# Table of energy above the bulk, minimum direct gap and ionisation energy for sheets that contain selenium

We calculated the energy above the bulk, minimum direct gap and ionisation energy of 8 sheets that contain selenium with PBE+D4, using CP2K 2026.2, and list them in the following table.

```
crystal             form  energy above the bulk (J/m²)  minimum direct gap (eV)  ionisation energy (eV)
BiSbTe2Se       2 layers                         0.441                     0.51                    4.97
Bi2Te2Se        2 layers                         0.421                     0.60                    5.00
Bi4Te2Se3S      2 layers                         0.379                     0.46                    5.06
Ga2TeSe         2 layers                         0.327                     1.06                    5.31
Sb2Te2Se        2 layers                         0.484                     0.55                    5.50
GaSe            2 layers                         0.353                     1.52                    5.54
Bi2TeSe2    single layer                         0.419                     1.28                    5.55
InSe            2 layers                         0.312                     1.11                    5.66
```

Across the table, a larger minimum direct gap and a higher ionisation energy generally occur together. Exceptions exist. One is GaSe, whose minimum direct gap of 1.52 eV is larger than the 1.11 eV of InSe, while its ionisation energy of 5.54 eV is lower than the 5.66 eV of InSe. GaSe has the largest minimum direct gap (1.52 eV) and Bi4Te2Se3S the smallest minimum direct gap (0.46 eV).